We look at 14 crystals that contain titanium. The table gives their shortest interatomic distances. The values were calculated in the unnamed code with PBEsol. The mean atomic mass is not a calculated result. It follows from the formula.

| crystal | structure | shortest distance (Å) | mean atomic mass (u) |
|---|---|---|---|
| TiH2 | I4/mmm | 1.896 | 16.6 |
| Ti3O5 | C2/m | 1.875 | 27.9 |
| Ti2O3 | corundum | 1.998 | 28.7 |
| TiSi2 | Fddd | 2.517 | 34.7 |
| Ti2CS | P6_3/mmc | 2.139 | 35.0 |
| Ti2N | I4_1/amd | 2.030 | 36.6 |
| TiS2 | CdI2 type | 2.384 | 37.3 |
| Ti2GaC | P6_3/mmc | 2.092 | 44.4 |
| TiCo | CsCl type | 2.547 | 53.4 |
| TiCo2 | cubic Laves | 2.317 | 55.2 |
| TiGe2 | Fddd | 2.609 | 64.4 |
| TiRh | P4/mmm | 2.670 | 75.4 |
| TiPd | Pmma | 2.709 | 77.1 |
| TiAu4 | I4/m | 2.782 | 167.1 |

Sort the crystals by mean atomic mass. The shortest interatomic distance then mostly grows as well. So a higher mean atomic mass tends to mean a larger shortest interatomic distance. The trend has exceptions. One is Ti2GaC. Its mean atomic mass is 44.4 u, above the 34.7 u of TiSi2. But its shortest interatomic distance, 2.092 Å, is smaller than the 2.517 Å of TiSi2.